Point defects in crystals that contain germanium: defect formation energy and maximum gap near the Fermi level

For 14 point defects in crystals that contain germanium, the defect formation energy and maximum gap near the Fermi level were calculated with PBE using VASP 6.6.1, and the results are collected in the table below.

<table>
<tr><th>crystal</th><th>crystal structure</th><th>defect</th><th>defect formation energy (eV)</th><th>max. gap near the Fermi level (eV)</th></tr>
<tr><td>Si3Ge3N8</td><td>R3</td><td>Ge vacancy, cell of 27 atoms</td><td>7.849</td><td>2.1</td></tr>
<tr><td>Si5Ge</td><td>P3m1</td><td>Ge-on-Si antisite (site 4 of 10), cell of 48 atoms</td><td>0.061</td><td>0.5</td></tr>
<tr><td>SiGeSn2O8</td><td>Cmm2</td><td>Si-on-Sn antisite (site 2 of 2), cell of 24 atoms</td><td>-1.808</td><td>1.0</td></tr>
<tr><td>SiGe5N8</td><td>Pm</td><td>N vacancy (site 5 of 8), cell of 27 atoms</td><td>2.305</td><td>0.4</td></tr>
<tr><td>Si2Ge</td><td>C2/m</td><td>H interstitial, cell of 37 atoms</td><td>1.415</td><td>0.3</td></tr>
<tr><td>Si5Ge2</td><td>R3m</td><td>Ge-on-Si antisite (site 2 of 10), cell of 42 atoms</td><td>0.053</td><td>0.6</td></tr>
<tr><td>Cd2GeSnO6</td><td>R3</td><td>Sn-on-Ge antisite, cell of 40 atoms</td><td>0.069</td><td>1.1</td></tr>
<tr><td>Si9Ge3N16</td><td>P1</td><td>N vacancy (site 3 of 16), cell of 27 atoms</td><td>5.408</td><td>1.4</td></tr>
<tr><td>GeSb2Te3Se</td><td>–</td><td>Te vacancy (next to 3 Ge and 3 Sb), sheet, cell of 27 atoms</td><td>1.402</td><td>0.4</td></tr>
<tr><td>Si2GeN4</td><td>P2_1/m</td><td>Si vacancy (site 1 of 2), cell of 27 atoms</td><td>11.274</td><td>2.7</td></tr>
<tr><td>Si3Ge2SnN8</td><td>Pm</td><td>N vacancy (site 8 of 8), cell of 27 atoms</td><td>5.066</td><td>1.5</td></tr>
<tr><td>MgTi2GeO6</td><td>R3</td><td>Mg vacancy, cell of 39 atoms</td><td>3.408</td><td>1.3</td></tr>
<tr><td>GeS2</td><td>I-42d</td><td>S-on-Ge antisite, cell of 24 atoms</td><td>3.707</td><td>1.0</td></tr>
<tr><td>Hf4Si2GeSnO16</td><td>P-4m2</td><td>Sn-on-Hf antisite (site 3 of 3), cell of 24 atoms</td><td>6.615</td><td>2.6</td></tr>
</table>

In most cases, a larger maximum gap near the Fermi level is accompanied by a higher defect formation energy. The tendency does not hold for the Si-on-Sn antisite in SiGeSn2O8 and the H interstitial in Si2Ge. The maximum gap near the Fermi level is 1.0 eV for the Si-on-Sn antisite in SiGeSn2O8 and 0.3 eV for the H interstitial in Si2Ge, but the defect formation energy of the Si-on-Sn antisite in SiGeSn2O8, -1.808 eV, is lower than the 1.415 eV of the H interstitial in Si2Ge. The defect formation energy ranges from -1.808 eV for the Si-on-Sn antisite in SiGeSn2O8 to 11.274 eV for the Si vacancy in Si2GeN4.

Each defect is taken to be neutral, and its energy is calculated for the exchange of atoms with the pure elements.